The values in this table come from SevenNet-0 calculations in SevenNet and cover the density, shear modulus and minimum optical phonon frequency of 7 crystals of space group I4/mmm.

| crystal | density (g/cm³) | shear modulus (GPa) | min. optical phonon at Γ (cm⁻¹) |
|---|---|---|---|
| CaLaBi | 6.39 | 12.55 | 44 |
| CoNi2Sn6 | 7.96 | 19.93 | 42 |
| Ba4CaO5 | 5.38 | 30.37 | −138 |
| Ba2NbO4 | 6.10 | 39.72 | 75 |
| MgPd2Pt5 | 16.07 | 43.50 | 60 |
| Nb4CN2 | 7.84 | 78.41 | 49 |
| Hf2Nb3N5 | 10.30 | 101.77 | −35 |

Sorting by minimum optical phonon frequency leaves the density without a recognizable pattern. Of all entries, Ba2NbO4 reaches the highest minimum optical phonon frequency (75 cm⁻¹), while Ba4CaO5 shows the lowest (−138 cm⁻¹).

Negative entries in the phonon table represent imaginary frequencies. Any such mode indicates that the structure, as given, is not stable.